Poisson's ratio and mean nearest-neighbour distance for crystals of space group Fm-3m

The table lists Poisson's ratio and mean nearest-neighbour distance for 18 crystals of space group Fm-3m, calculated with r2SCAN in GPAW 26.7.0.

| crystal | Poisson's ratio | mean nearest-neighbour distance (Å) |
|---|---|---|
| Cs3Bi | 0.300 | 4.0602 |
| Rb2PtI6 | 0.290 | 2.9966 |
| Cd6Mo | 0.298 | 2.9788 |
| Cs2NaYCl6 | 0.258 | 2.8706 |
| Nb3Ag | 0.405 | 2.8515 |
| Rb2NaYCl6 | 0.269 | 2.8497 |
| NbAg3 | 0.386 | 2.8210 |
| LiPd7 | 0.365 | 2.7500 |
| Ta3Fe | 0.357 | 2.7484 |
| Rh7W | 0.263 | 2.7117 |
| Cs2PtCl6 | 0.260 | 2.6294 |
| Rb2PtCl6 | 0.261 | 2.5970 |
| Li6CdCl8 | 0.239 | 2.5958 |
| Cu7W | 0.354 | 2.5955 |
| K2PtCl6 | 0.274 | 2.5763 |
| TaFe3 | 0.327 | 2.5704 |
| Li6MnCl8 | 0.232 | 2.5520 |
| AlCu3 | 0.370 | 2.5079 |

The Poisson's ratio of Nb3Ag, 0.405, is the highest in the table. That of Li6MnCl8, 0.232, is the lowest. No clear connection between mean nearest-neighbour distance and Poisson's ratio is apparent here. Poisson's ratio decreases at every step down the group in the series K2PtCl6 0.274, Rb2PtCl6 0.261, Cs2PtCl6 0.260.